### Calculated net spin moment per atom and surface energy of films that contain oxygen

For 9 films that contain oxygen, net spin moment per atom and surface energy were calculated with PBE in the unnamed code and are tabulated below.

| crystal | crystal structure | film | net moment per atom (μB) | surface energy (J/m²) |
|---|---|---|---|---|
| LiLa2RuO6(010) | P2_1/c | 11.6 Å | 0.30 | 1.02 |
| EuGdO2(11-20) | R3m | 3.8 Å | 3.60 | 0.47 |
| TiNbO4(100) | I-4m2 | 5.9 Å | 0.06 | 0.64 |
| FeSiO3(001) | C2/c | 7.5 Å | 0.80 | 1.26 |
| Ba2MnO3(001) | C2/c | 19.0 Å | 0.83 | 0.59 |
| MgCoO2(100) | Pmn2_1 | 6.6 Å | 0.75 | 0.93 |
| TiTaO4(110) | I4_1md | 4.8 Å | 0.17 | 0.94 |
| VO2(100) | P4_2/mnm | 13.7 Å | 0.33 | 0.42 |
| Ni2O3(0001) | R-3c | 4.4 Å | 0.40 | 0.66 |

Of all entries, FeSiO3(001) has the highest surface energy, at 1.26 J/m², and VO2(100) the lowest, at 0.42 J/m². No clear link between the surface energy and the net spin moment per atom appears here.